Here we look at 16 point defects in crystals that contain chlorine. Their defect formation energy and maximum gap near the Fermi level were calculated with r2SCAN in VASP and are given in the table.

| crystal | crystal structure | defect | defect formation energy (eV) | max. gap near the Fermi level (eV) |
|---|---|---|---|---|
| KAuCl4 | P2_1/c | K interstitial, cell of 25 atoms | -2.7 | 2.652 |
| LaCl3 | P6_3/m | Li interstitial, cell of 25 atoms | -0.1 | 4.877 |
| YH2Cl | P6/mmm | Y interstitial, cell of 33 atoms | 1.0 | 0.636 |
| KClO3 | R3m | O vacancy, cell of 44 atoms | 1.1 | 3.916 |
| KNa4Cl5 | R-3m | O interstitial, cell of 31 atoms | 1.3 | 3.949 |
| Ag5PS4Cl2 | Amm2 | Ag interstitial, cell of 37 atoms | 1.8 | 1.458 |
| RbNiCl3 | P6_3/mmc | Cl vacancy, cell of 29 atoms | 2.6 | 1.085 |
| CdCl2 | – | Cd vacancy, sheet, cell of 35 atoms | 2.6 | 4.582 |
| Cu4I3Cl | P-43m | I vacancy, cell of 31 atoms | 2.8 | 0.293 |
| AlCuCl4 | P-42c | Cu interstitial, cell of 25 atoms | 2.8 | 1.278 |
| LuYCl6 | P-6 | Cl vacancy (next to 8 Cl, 2 Lu and 1 Y), cell of 23 atoms | 4.3 | 3.558 |
| Ca3AsCl3 | Pm-3m | Cl vacancy, cell of 27 atoms | 4.9 | 1.244 |
| BaClF | P4/nmm | Cl vacancy, cell of 23 atoms | 4.9 | 4.615 |
| Na3ClO | Pm-3m | O vacancy, cell of 39 atoms | 5.6 | 1.475 |
| KCl | rock salt | K vacancy, cell of 31 atoms | 5.9 | 5.897 |
| Rb2SnBr3Cl3 | Fmm2 | Sn vacancy, cell of 35 atoms | 5.9 | 1.395 |

Compare the Ag interstitial in Ag5PS4Cl2 and the O vacancy in Na3ClO. Their maximum gaps near the Fermi level are close, at 1.458 eV and 1.475 eV, while the defect formation energy is 1.8 eV for the Ag interstitial in Ag5PS4Cl2 and 5.6 eV for the O vacancy in Na3ClO. Sorting by maximum gap near the Fermi level leaves the defect formation energy without a clear pattern. The defects considered here are neutral, with energies given for atoms exchanged with the pure elements.